Crystals that contain sulfur compared by density of states near the Fermi level, net spin moment per atom and degree of spin polarisation near the Fermi level

Using CP2K 2026.2 at the PBE level, we have calculated the density of states near the Fermi level, net spin moment per atom and degree of spin polarisation near the Fermi level of 10 crystals that contain sulfur, and the table below sets them side by side. All crystal structures had first been relaxed with rVV10, and the calculations were then carried out on those structures. Unlike the other columns, the mean atomic mass is not calculated but simply read off from the formula.

```
crystal	DOS within 0.2 eV of the Fermi level (states/eV per atom)	net moment per atom (μB)	mean atomic mass (u)	degree of spin polarisation (%)
VS2 (CdI2 type)	0.5	0.22	38	1.6
Ti2MnSe2S4 (P3m1)	0.2	0.33	49	7.4
Re2TeS3 (P3m1)	0.8	0.07	99	11.1
ReMoSe3S (P3m1)	0.6	0.08	92	15.3
ReMoS4 (P-6m2)	0.5	0.11	68	31.6
ReSn2S6 (P-3m1)	0.3	0.11	68	38.6
Ti2VSe2S4 (P3m1)	0.3	0.12	48	48.8
VSnS4 (C2/m)	0.5	0.14	50	65.1
CrS2 (CdI2 type)	0.6	0.71	39	76.1
HfVS4 (C2/m)	0.5	0.17	60	92.7
```

In most cases, a crystal with a higher mean atomic mass has a smaller net spin moment per atom, though this should be read as a tendency rather than a strict rule. HfVS4 is one case that doesn't fit. Its mean atomic mass of 60 u is higher than the 48 u of Ti2VSe2S4. Its net spin moment per atom of 0.17 μB is larger than the 0.12 μB of Ti2VSe2S4.